Results for crystals of space group F222 that contain germanium: lattice parameter a, lattice parameter b and density of states near the Fermi level

Calculations with PBE in GPAW give the lattice parameter a, lattice parameter b and density of states near the Fermi level for each of the 11 crystals of space group F222 that contain germanium in the table.

```
crystal,a (Å),b (Å),DOS within 0.2 eV of the Fermi level (states/eV per atom)
TiMoSi2Ge2,4.8292,8.517,0.478
TiVGe4,4.9758,8.550,0.453
HfNbGe4,5.1630,8.832,0.320
TiNiSi2Ge2,4.8747,8.112,0.610
HfTiSi2Ge2,5.0587,8.662,0.349
ScTaGe4,5.1749,8.834,0.352
TiTaGe4,5.0629,8.699,0.344
TiNbGe4,5.0531,8.700,0.356
VSiGe,4.6924,8.285,0.617
TiSiGe,4.9366,8.471,0.373
ZrNiSi2Ge2,5.0557,8.206,0.585
```

The lattice parameter a ranges from 4.6924 Å for VSiGe to 5.1749 Å for ScTaGe4. There is a general trend in the table. When the lattice parameter a is larger, the density of states near the Fermi level is in most cases lower. An exception can be seen in ZrNiSi2Ge2 and TiSiGe. With a lattice parameter a of 5.0557 Å against 4.9366 Å, ZrNiSi2Ge2 has the larger lattice parameter a, and still its density of states near the Fermi level is higher: 0.585 states/eV per atom against 0.373 states/eV per atom for TiSiGe. A mean lattice parameter a of 4.9079 Å is found for the 6 crystals that contain silicon, against 5.0859 Å for the remaining ones. Although HfTiSi2Ge2 and ZrNiSi2Ge2 are nearly equal in lattice parameter a, 5.0587 Å against 5.0557 Å, they differ clearly in density of states near the Fermi level, 0.349 states/eV per atom against 0.585 states/eV per atom.